**Crystals of space group P2/m, with calculated density, bulk modulus and shear modulus**

This page collects calculated values of density, bulk modulus and shear modulus for 14 crystals of space group P2/m. All calculations were carried out in UPET with PET-OMAD-S.

```
crystal    density (g/cm³)  bulk modulus (GPa)  shear modulus (GPa)
TaMo3N4             10.891              339.94                202.3
NbW3O8               9.590              274.07                124.9
YGa5N6               7.024              191.54                 99.7
TaW3                18.875              264.06                 98.4
YIn5N6               8.035              160.64                 91.5
Ti2NbWO8             6.366              231.34                 91.2
TaMo5               11.671              246.48                 86.7
Al2CuPt              9.292              139.91                 58.5
Al6Cu2Ir             5.475              111.31                 53.6
Ti4Sb2AsP            6.142              109.64                 49.9
Li2ScTaS4            4.691               66.28                 42.2
Si5Sn                3.259               75.94                 41.2
Sn6Te5Se             6.554               46.89                 21.7
Ag3PtSn4             9.449               78.54                 20.9
```

A higher bulk modulus usually goes with a higher density in this table. The trend does not hold for Ti2NbWO8 and Ag3PtSn4. Although the bulk modulus of Ti2NbWO8 is higher (231.34 GPa compared with 78.54 GPa), its density of 6.366 g/cm³ is lower than the 9.449 g/cm³ of Ag3PtSn4.

Averaged over the 4 crystals that contain tantalum, the density is 11.532 g/cm³. The remaining crystals average 7.119 g/cm³. The highest density in the table belongs to TaW3 (18.875 g/cm³), and the lowest to Si5Sn (3.259 g/cm³).